**Calculated values of phonon-limited resistivity at 300 K, electron mean free path at 300 K and shear modulus for crystals of space group Pmm2 that contain carbon**

The following table reports calculated phonon-limited resistivity at 300 K, electron mean free path at 300 K and shear modulus for 7 crystals of space group Pmm2 that contain carbon, obtained with PBEsol in the unnamed code.

| crystal | resistivity from phonons at 300 K (μΩ cm) | electron mean free path at 300 K (nm) | shear modulus (GPa) |
|---|---|---|---|
| VWSiC | 84.5 | 2 | 101.09 |
| Ta2WMoC4 | 57.0 | 3 | 197.60 |
| VWC2 | 28.2 | 3 | 203.27 |
| Mo2SiC | 28.6 | 5 | 95.54 |
| VW2MoC4 | 22.1 | 7 | 233.25 |
| RuW2MoC4 | 23.8 | 7 | 252.80 |
| TaW2MoC4 | 18.7 | 9 | 238.02 |

Values of the shear modulus span the interval between 95.54 GPa, found for Mo2SiC, and 252.80 GPa, found for RuW2MoC4. In general, the shear modulus decreases as the phonon-limited resistivity at 300 K increases, so that a higher phonon-limited resistivity at 300 K mostly goes with a lower shear modulus. For VWSiC and Mo2SiC the trend is reversed: VWSiC has the higher phonon-limited resistivity at 300 K of the two (84.5 μΩ cm against 28.6 μΩ cm), while its shear modulus is higher (101.09 GPa against 95.54 GPa).